### Calculated band gaps of crystals that contain bismuth

PySCF calculations with PBEsol+D3(BJ) gave the band gaps of the 6 crystals that contain bismuth tabulated below. Before these calculations, each structure was relaxed with r2SCAN+D3(BJ). Unlike the other columns, the mean atomic mass comes from the formula alone.

| crystal | structure | mean atomic mass (u) | band gap (eV) |
|---|---|---|---|
| BiSCl | Pnma | 92.2 | 1.700 |
| Bi2BrClO2 | P4mm | 94.2 | 2.172 |
| BiSBr | Pnma | 107.0 | 1.855 |
| BiSb3Te2Se4 | Cm | 114.5 | 0.408 |
| BiSI | Pnma | 122.6 | 1.640 |
| Bi2Te3 | R-3m | 160.2 | 0.351 |

Of these crystals, Bi2BrClO2 has the largest band gap, at 2.172 eV, and Bi2Te3 the smallest band gap, at 0.351 eV. As a rule, the mean atomic mass is lower where the band gap is larger. The tendency fails for Bi2BrClO2 compared with BiSCl: band gap 2.172 eV against 1.700 eV, yet mean atomic mass 94.2 u against 92.2 u, so its mean atomic mass is higher despite its larger band gap.